We calculated Fermi velocity and density of states near the Fermi level for 15 crystals of the WC type with PBE in GPAW 26.7.0, and the results are collected in the table below. The mean atomic mass column is worked out from the formula and is not an output of the calculations.

| crystal | mean Fermi velocity (×10⁵ m/s) | DOS within 0.2 eV of the Fermi level (states/eV per atom) | mean atomic mass (u) |
|---|---|---|---|
| AlCu | 8.364 | 0.245 | 45.3 |
| GaN | 5.070 | 0.276 | 41.9 |
| AlP | 11.274 | 0.310 | 29.0 |
| MgZn | 11.137 | 0.317 | 44.8 |
| CrC | 3.614 | 0.325 | 32.0 |
| WSi | 4.779 | 0.328 | 106.0 |
| MoGe | 3.950 | 0.400 | 84.3 |
| AgPt | 8.356 | 0.425 | 151.5 |
| MoSb | 4.933 | 0.513 | 108.9 |
| VC | 2.815 | 0.648 | 31.5 |
| NbC | 3.593 | 0.835 | 52.5 |
| TaC | 3.612 | 0.844 | 96.5 |
| FePt | 3.725 | 0.858 | 125.5 |
| CoRh | 3.560 | 1.111 | 80.9 |
| CuRu | 3.474 | 1.319 | 82.3 |

The highest Fermi velocity in the table belongs to AlP, at 11.274 ×10⁵ m/s, and the lowest to VC, at 2.815 ×10⁵ m/s. In most cases a higher Fermi velocity goes along with a lower density of states near the Fermi level. The trend breaks for MoSb and CrC. With 4.933 ×10⁵ m/s against 3.614 ×10⁵ m/s, the Fermi velocity of MoSb is higher, while its density of states near the Fermi level of 0.513 states/eV per atom is higher than the 0.325 states/eV per atom of CrC. For CrC and TaC the Fermi velocity is almost equal (3.614 ×10⁵ m/s vs. 3.612 ×10⁵ m/s), whereas the density of states near the Fermi level is clearly different (0.325 states/eV per atom vs. 0.844 states/eV per atom). For VC 2.815 ×10⁵ m/s, NbC 3.593 ×10⁵ m/s, TaC 3.612 ×10⁵ m/s, with one element stepping down the periodic table, the Fermi velocity goes up at every step.